Calculations with G0W0@PBE in ABINIT supplied the minimum direct gaps shown here for 7 crystals of space group Amm2 that contain oxygen. Structures used here were relaxed beforehand with PBEsol. Only the formula is needed for the mean atomic mass, so it is not a result of the calculations.

| crystal | minimum direct gap (eV) | mean atomic mass (u) |
|---|---|---|
| RbNbO3 | 4.372 | 45 |
| LiNbO3 | 4.935 | 30 |
| NaNbO3 | 4.369 | 33 |
| PbTiO3 | 3.826 | 61 |
| SnPbO3 | 3.656 | 75 |
| KNbO3 | 4.067 | 36 |
| SrTiO3 | 3.852 | 37 |

As a rule, though not always, the entries with a higher mean atomic mass show a smaller minimum direct gap. Consider RbNbO3 and KNbO3. Although the mean atomic mass of RbNbO3 is higher (45 u against 36 u), its minimum direct gap is larger: 4.372 eV against 4.067 eV. LiNbO3 has the largest minimum direct gap in the table, at 4.935 eV, and SnPbO3 the smallest, at 3.656 eV.